Calculated distance to the site's neighbours and maximum gap near the Fermi level are given for 10 point defects in crystals that contain selenium. The calculations were done with r2SCAN in VASP 6.6.1.

| crystal | crystal structure | defect | mean distance to neighbours (Å) | max. gap near the Fermi level (eV) |
|---|---|---|---|---|
| Ag3AsSe4 | I-42m | Hg-doped, cell of 32 atoms | 2.69 | 0.509 |
| Zn4TeSe3 | P3m1 | 8.33% Cl | 2.62 | 0.889 |
| Cd3HgSeS3 | R3m | Al-doped, cell of 32 atoms | 2.33 | 0.799 |
| CdSe | zinc blende | Cu-doped, cell of 32 atoms | 2.43 | 0.790 |
| As2Se3 | – | 25% Si, sheet | 2.53 | 0.457 |
| TlBiSeS | R3m | Pb-doped, cell of 28 atoms | 3.12 | 0.644 |
| GaAgSe2 | I-42d | 12.5% Pb | 2.79 | 0.474 |
| Zn2SeS | P3m1 | 16.7% Al | 2.38 | 1.588 |
| Ge2TeSe | R3m | Br-doped, cell of 28 atoms | 3.13 | 0.737 |
| MgSe | R3m | I-doped, cell of 24 atoms | 3.06 | 2.191 |

At the top of the range in distance to the site's neighbours stands Br-doped Ge2TeSe, with 3.13 Å. At the bottom stands Al-doped Cd3HgSeS3, with 2.33 Å. For these crystals, the distance to the site's neighbours cannot be told from the maximum gap near the Fermi level. No clear relation is found.